**Table of bulk modulus, Debye temperature and mean nearest-neighbour distance for crystals that contain hafnium**

What follows is a table of bulk modulus, Debye temperature and mean nearest-neighbour distance for 8 crystals that contain hafnium, computed with PET-MAD-S 1.6 in UPET.

```
crystal   structure  bulk modulus (GPa)  elastic Debye temperature (K)  mean nearest-neighbour distance (Å)
HfTaC2         P2/m              236.73                         489.92                                2.253
HfTiN2           C2              233.12                         560.15                                2.163
HfRu2N3       P-3m1              287.47                         523.09                                2.157
HfTaNbN3       I4mm              248.64                         470.37                                2.190
HfMoSi         P3m1              144.57                         308.81                                2.527
HfSnS4         Imma               44.38                         271.14                                2.559
Hf2TiCN2         Pm              230.43                         564.35                                2.216
HfNbN2           Cm              231.12                         504.60                                2.203
```

The bulk modulus ranges from 44.38 GPa for HfSnS4 up to 287.47 GPa for HfRu2N3. The bulk modulus and the mean nearest-neighbour distance mostly move in opposite directions here, with a higher bulk modulus usually meaning a smaller mean nearest-neighbour distance.

Compare HfTaC2 with HfNbN2: the bulk modulus is 236.73 GPa for HfTaC2 and 231.12 GPa for HfNbN2, so HfTaC2 has the higher bulk modulus. Even so, its mean nearest-neighbour distance of 2.253 Å is larger than the 2.203 Å of HfNbN2. Averaged over the 5 crystals that contain nitrogen, the bulk modulus is 246.16 GPa. For the remaining crystals the mean is 141.89 GPa.